All elastic constant C13, elastic constant C11 and volume per atom values for the 13 crystals of three elements below were calculated in the unnamed plane-wave code at the HSE06 level.

| crystal | C13 (GPa) | C11 (GPa) | volume per atom (Å³) |
|---|---|---|---|
| InIrO4 (I4_1md) | 166 | 412 | 11.628 |
| Nb5WMo4 (P4/mmm) | 151 | 412 | 16.480 |
| InNi2Au (P4/mmm) | 134 | 231 | 14.378 |
| InNiSn (I4/mmm) | 48 | 144 | 19.270 |
| InAgSe2 (R-3m) | 43 | 107 | 22.691 |
| Ta2VC3 (P-3m1) | 211 | 643 | 10.278 |
| HfTaGe (I4/mmm) | 101 | 220 | 18.270 |
| Al4Ni3Ru (P4/mmm) | 145 | 284 | 12.121 |
| Y3Zn2Ag (P4/mmm) | 46 | 95 | 23.430 |
| CoPtCl6 (R-3) | 29 | 57 | 21.416 |
| Al10WMo (P312) | 62 | 262 | 15.162 |
| HfMoSi (P-62m) | 152 | 309 | 16.376 |
| MgHfN2 (P3m1) | 75 | 362 | 12.411 |

At one end of the range stands Y3Zn2Ag, whose volume per atom of 23.430 Å³ is the largest in the table, and at the other end Ta2VC3, with 10.278 Å³. There is a general tendency for the volume per atom to be smaller in crystals whose elastic constant C11 is higher. Nb5WMo4 and Al4Ni3Ru go against this: Nb5WMo4 has the higher elastic constant C11 of the two (412 GPa against 284 GPa), yet its volume per atom is larger (16.480 Å³ against 12.121 Å³).